## Calculated elastic constant C33, band gap and elastic constant C44 of crystals of space group P-3m1 that contain oxygen

For 12 crystals of space group P-3m1 that contain oxygen, the table shows elastic constant C33, band gap and elastic constant C44. These are results of PBEsol calculations run in the unnamed plane-wave code.

```
crystal,C33 (GPa),band gap (eV),C44 (GPa)
ScInW2O8,37.3,3.225,12
Gd2O3,170.0,2.978,78
Lu2O3,199.6,3.816,88
SrPbO2,209.4,0.886,31
Ca2ZnO3,230.7,3.125,57
Ba3Zr2PbO9,249.5,2.937,91
LaAl2BiO6,251.9,2.132,106
Sr3Zr2RuO9,262.8,0.000,111
Ba3ZrNb2O9,282.5,0.000,109
Ba3HfTi2O9,322.5,2.206,111
Hf2CO,400.5,0.000,95
AlInCu2O4,451.4,0.684,26
```

Broadly, as the elastic constant C33 rises here, the band gap falls. Ba3Zr2PbO9 and SrPbO2 are an exception. The elastic constant C33 of Ba3Zr2PbO9, 249.5 GPa, exceeds that of SrPbO2, 209.4 GPa, yet the band gap of Ba3Zr2PbO9 is larger: 2.937 eV against 0.886 eV.

Calculations with PBEsol usually give band gaps below the measured ones.